Maximum shift of a host atom, defect formation energy and outward shift of the neighbours across a set of point defects in crystals that contain selenium

Each row of the table is one of 9 point defects in crystals that contain selenium. The columns hold maximum shift of a host atom, defect formation energy and outward shift of the neighbours. These were obtained from calculations with PET-OMat-S+D3(BJ) in UPET.

| crystal | crystal structure | defect | max. shift of a host atom (Å) | defect formation energy (eV) | mean outward shift of neighbours (Å) |
|---|---|---|---|---|---|
| GaInSe2 | P-6m2 | In vacancy, cell of 31 atoms | 1.34 | 2.3 | −0.8 |
| Ga8Se7S | P1 | Ga vacancy (site 1 of 8), cell of 31 atoms | 1.34 | 2.2 | −0.3 |
| Se | P3_121 | Se vacancy, +3% biaxial strain in the (0001) plane, cell of 26 atoms | 0.54 | 1.2 | −0.4 |
| TiSnSeS3 | P3m1 | S vacancy (site 2 of 3), cell of 23 atoms | 0.33 | 2.9 | 0.3 |
| Zn5SeS4 | I-4 | Zn vacancy (next to 3 S and 1 Se), cell of 29 atoms | 0.22 | 3.9 | −0.1 |
| LiInSe2 | Pna2_1 | Li-on-In antisite, cell of 32 atoms | 0.13 | 1.9 | −0.1 |
| HfSnSe4 | P-3m1 | Hf vacancy, cell of 23 atoms | 0.08 | 7.0 | −0.1 |
| Bi3SbTe4SeS | – | Sb-on-Bi antisite (next to 1 Se and 5 Te), sheet, cell of 20 atoms | 0.08 | 0.2 | 0.0 |
| WSeS | Pm | Se vacancy (site 2 of 4), cell of 23 atoms | 0.06 | 3.2 | 0.0 |

- In this table, a larger maximum shift of a host atom tends to go with a smaller outward shift of the neighbours. The tendency has exceptions.
- The tendency does not hold for every pair. For the S vacancy in TiSnSeS3, the maximum shift of a host atom is larger than for the Hf vacancy in HfSnSe4 (0.33 Å and 0.08 Å), but the outward shift of the neighbours is larger (0.3 Å and −0.1 Å).
- The mean outward shift of the neighbours is 0.0 Å for the 5 crystals that contain sulfur and −0.4 Å for all others.

Each defect is neutral. Its energy is computed for exchange of atoms with the pure elements.